# Films that contain silicon: electron affinity and band gap

All values below are calculated results, not measurements: electron affinity and band gap of 7 films that contain silicon, obtained with PBE using SIESTA. All calculations use structures relaxed previously with PBEsol.

| crystal | crystal structure | film | electron affinity (eV) | band gap (eV) |
|---|---|---|---|---|
| MgSiN2(100) | Pna2_1 | 7.9 Å | 2.360 | 2.2 |
| ZrSiC2(11-20) | R3m | 9.9 Å | 2.483 | 0.8 |
| Si2Sn(11-20) | P3m1 | 6.2 Å, H-capped | 3.220 | 1.5 |
| Si3Ge(11-20) | R3m | 5.8 Å, H-capped | 3.270 | 1.5 |
| Si3GeSn2(100) | Imm2 | 6.1 Å, H-capped | 3.427 | 1.2 |
| CdSiTeC(11-20) | P3m1 | 7.7 Å | 4.061 | 0.5 |
| Si3Ge2C(11-20) | P3m1 | 3.6 Å | 4.247 | 0.5 |

Crystals with a larger band gap tend to have a smaller electron affinity, though not without exceptions. Si3Ge(11-20) and ZrSiC2(11-20) do not fit the tendency. The band gap of Si3Ge(11-20) is larger (1.5 eV against 0.8 eV), while its electron affinity is larger (3.270 eV against 2.483 eV).